**Crystals with the rock-salt structure: calculated Fermi velocity, volume per atom, density of states near the Fermi level and density**

The table below lists the Fermi velocity, volume per atom, density of states near the Fermi level and density of 12 crystals with the rock-salt structure, all calculated with AM05 in VASP 6.6.1.

| crystal | mean Fermi velocity (×10⁵ m/s) | volume per atom (Å³) | DOS within 0.2 eV of the Fermi level (states/eV per atom) | density (g/cm³) |
|---|---|---|---|---|
| TiN | 7.31 | 9.3 | 0.40 | 5.521 |
| TaN | 9.74 | 10.4 | 0.41 | 15.501 |
| HfN | 11.09 | 11.3 | 0.30 | 14.175 |
| TiP | 5.28 | 14.9 | 0.62 | 4.390 |
| ZnS | 3.60 | 15.8 | 0.23 | 5.109 |
| GaP | 8.34 | 16.4 | 0.53 | 5.105 |
| TiAs | 4.50 | 16.8 | 0.75 | 6.085 |
| YS | 8.92 | 20.4 | 0.44 | 4.934 |
| GaSb | 11.76 | 23.1 | 0.55 | 6.896 |
| AlTe | 10.29 | 24.2 | 0.43 | 5.306 |
| YBi | 7.49 | 30.4 | 0.15 | 8.139 |
| LaSb | 5.11 | 33.7 | 0.16 | 6.425 |

The density of states near the Fermi level did not follow the volume per atom in any clear way across these crystals. The volume per atom increased step by step along TiN 9.3 Å³, TiP 14.9 Å³, TiAs 16.8 Å³, where only one element changed, going down its group.